**Density, volume per atom and minimum direct gap of crystals of space group P-3m1: calculated values**

Listed below are 16 crystals of space group P-3m1 with their density, volume per atom and minimum direct gap, calculated in SIESTA at the vdW-DF-cx level. The calculations do not determine the mean atomic mass, which the formula gives.

| crystal | density (g/cm³) | volume per atom (Å³) | mean atomic mass (u) | minimum direct gap (eV) |
|---|---|---|---|---|
| AlIn2N3 | 7.23 | 11.4 | 49.77 | 1.0 |
| Ti2SnPb3O9 | 8.48 | 12.8 | 65.34 | 2.6 |
| HfTi2Pb3O9 | 8.98 | 12.8 | 69.32 | 2.2 |
| Y2O3 | 5.60 | 13.4 | 45.16 | 4.6 |
| K2GeF6 | 3.34 | 14.6 | 29.42 | 5.6 |
| K2SnF6 | 3.66 | 15.7 | 34.54 | 4.8 |
| MgBe2As2 | 3.96 | 16.1 | 38.43 | 2.6 |
| Lu2SeO2 | 9.48 | 16.1 | 92.18 | 2.3 |
| La2O3 | 6.69 | 16.2 | 65.16 | 3.9 |
| MoSeS | 6.03 | 19.0 | 68.99 | 1.6 |
| La2SO2 | 5.84 | 19.5 | 68.38 | 3.3 |
| WMoSe4 | 8.03 | 20.5 | 99.28 | 1.3 |
| HfSnS4 | 5.30 | 22.2 | 70.91 | 1.5 |
| SnSeS | 5.14 | 24.8 | 76.58 | 0.9 |
| WMoTe4 | 8.61 | 25.4 | 131.70 | 0.9 |
| GeBi4Te7 | 7.59 | 32.8 | 150.15 | 0.4 |

Crystals with a higher mean atomic mass tend to have a larger volume per atom. HfTi2Pb3O9 and MgBe2As2 depart from this tendency. The mean atomic mass of HfTi2Pb3O9 is higher (69.32 u against 38.43 u), but its volume per atom is smaller (12.8 Å³ against 16.1 Å³). AlIn2N3 and K2GeF6 form another exception. Of the two, AlIn2N3 has the higher mean atomic mass, 49.77 u against 29.42 u, but its volume per atom of 11.4 Å³ is smaller than the 14.6 Å³ of K2GeF6. For the 6 crystals that contain oxygen, the mean volume per atom is 15.1 Å³. The remaining entries average 20.2 Å³.